# Volume per atom and Drude plasma energy of selected elemental crystals

Calculation setup: RPBE, code SIESTA. The table gives volume per atom and Drude plasma energy for 9 elemental crystals.

| crystal | volume per atom (Å³) | Drude plasma energy (eV) |
|---|---|---|
| Al (fcc) | 16.4 | 12.5 |
| Ir (fcc) | 14.7 | 10.3 |
| Mg (hcp) | 23.5 | 7.6 |
| Na (bcc) | 38.6 | 6.0 |
| Ca (fcc) | 42.3 | 4.8 |
| K (bcc) | 67.6 | 4.6 |
| K (hcp) | 67.1 | 4.6 |
| Ba (fcc) | 56.9 | 3.3 |
| Ba (bcc) | 58.6 | 3.0 |

Of all entries, Al has the highest Drude plasma energy, at 12.5 eV. Ba (bcc) has the lowest, at 3.0 eV. As volume per atom goes up, Drude plasma energy mostly goes down: entries with a larger volume per atom usually show a lower Drude plasma energy. The tendency breaks for K (bcc) and Ba (bcc). Although the volume per atom of K (bcc) (67.6 Å³) is larger than that of Ba (bcc) (58.6 Å³), the Drude plasma energy of K (bcc) (4.6 eV) is higher than that of Ba (bcc) (3.0 eV).